Calculated defect formation energy and density of states near the Fermi level of point defects in crystals that contain hafnium

For 9 point defects in crystals that contain hafnium, defect formation energy and density of states near the Fermi level were computed with Quantum ESPRESSO 7.5 at the PBEsol level and are collected below.

```json
[
  {"crystal": "Hf2TiSi6", "crystal structure": "C222", "defect": "Hf vacancy, cell of 35 atoms", "defect formation energy (eV)": 4.239, "DOS within 0.4 eV of the Fermi level (states/eV per atom)": 0.43},
  {"crystal": "HfTiNb2N4", "crystal structure": "Pmm2", "defect": "N vacancy (next to 2 Hf, 2 Nb and 2 Ti), cell of 31 atoms", "defect formation energy (eV)": 3.146, "DOS within 0.4 eV of the Fermi level (states/eV per atom)": 0.41},
  {"crystal": "HfTi3CN3", "crystal structure": "R3m", "defect": "N vacancy (site 3 of 3), +4.5% biaxial strain in the (0001) plane, cell of 31 atoms", "defect formation energy (eV)": 3.108, "DOS within 0.4 eV of the Fermi level (states/eV per atom)": 0.37},
  {"crystal": "ZrHfC2", "crystal structure": "P4/nmm", "defect": "C vacancy (next to 5 Hf and 1 Zr), cell of 31 atoms", "defect formation energy (eV)": 1.393, "DOS within 0.4 eV of the Fermi level (states/eV per atom)": 0.20},
  {"crystal": "HfTi2N3", "crystal structure": "I4/mmm", "defect": "Hf-on-Ti antisite, cell of 30 atoms", "defect formation energy (eV)": 0.076, "DOS within 0.4 eV of the Fermi level (states/eV per atom)": 0.37},
  {"crystal": "Hf2Ti2CN3", "crystal structure": "R-3m", "defect": "Ti-on-Hf antisite, cell of 32 atoms", "defect formation energy (eV)": 0.069, "DOS within 0.4 eV of the Fermi level (states/eV per atom)": 0.31},
  {"crystal": "Zr2HfN3", "crystal structure": "P-3m1", "defect": "Zr-on-Hf antisite, cell of 24 atoms", "defect formation energy (eV)": -0.005, "DOS within 0.4 eV of the Fermi level (states/eV per atom)": 0.30},
  {"crystal": "Zr2Hf3N5", "crystal structure": "Immm", "defect": "Zr-on-Hf antisite (site 2 of 2), cell of 30 atoms", "defect formation energy (eV)": -0.072, "DOS within 0.4 eV of the Fermi level (states/eV per atom)": 0.30},
  {"crystal": "HfN", "crystal structure": "NiAs type", "defect": "N vacancy, +1% biaxial strain in the (0001) plane, cell of 35 atoms", "defect formation energy (eV)": -0.191, "DOS within 0.4 eV of the Fermi level (states/eV per atom)": 0.26}
]
```

The data show a tendency for density of states near the Fermi level to be higher where defect formation energy is higher. Compared with the Zr-on-Hf antisite in Zr2HfN3, the C vacancy in ZrHfC2 has a higher defect formation energy (1.393 eV versus −0.005 eV) and yet a lower density of states near the Fermi level (0.20 states/eV per atom versus 0.30 states/eV per atom). With 0.43 states/eV per atom, the density of states near the Fermi level of the Hf vacancy in Hf2TiSi6 is the highest in the set. At the other end, the C vacancy in ZrHfC2 has 0.20 states/eV per atom. The 5 crystals that contain titanium have a mean density of states near the Fermi level of 0.38 states/eV per atom, the others 0.27 states/eV per atom. All defects are neutral, and their energies refer to atoms exchanged with the pure elements.